For 9 crystals of three elements, we report the density of states near the Fermi level and volume per atom as obtained from calculations with PBEsol, run in GPAW. No calculation is needed for the mean atomic mass, which is obtained from the composition given by the formula.

```
crystal    structure  DOS within 0.2 eV of the Fermi level (states/eV per atom)  volume per atom (Å³)  mean atomic mass (u)
SrLaGa8         C2/m                                                       0.30                 20.50                  78.4
AgAu3Pb4         R3m                                                       0.41                 23.45                 190.9
Zr2TaGe2      P4/mbm                                                       0.43                 17.92                 101.7
Ag2HgGe        F-43m                                                       0.42                 18.52                 122.2
Ca2Sn3Pb3      P-4m2                                                       0.37                 27.21                 132.2
HfMoS4          Cmmm                                                       0.72                 20.06                  67.1
ZrMoSi         P-62m                                                       1.04                 16.44                  71.8
AgAuSn2         Pmma                                                       0.34                 22.48                 135.6
MgCoO2          R-3m                                                       0.66                  9.21                  28.8
```

As a rule, though not without exceptions, the crystals whose volume per atom is larger are those whose density of states near the Fermi level is lower. One departure from this trend is AgAu3Pb4: its volume per atom of 23.45 Å³ is larger than that of SrLaGa8 (20.50 Å³), yet its density of states near the Fermi level, 0.41 states/eV per atom, is higher than the 0.30 states/eV per atom of SrLaGa8.

In addition, the data set shows HfMoS4 with a larger volume per atom than Zr2TaGe2 (20.06 Å³ and 17.92 Å³, respectively), and HfMoS4 still ends up with a higher density of states near the Fermi level, 0.72 states/eV per atom as opposed to 0.43 states/eV per atom. The density of states near the Fermi level is highest for ZrMoSi, with 1.04 states/eV per atom, and lowest for SrLaGa8, with 0.30 states/eV per atom.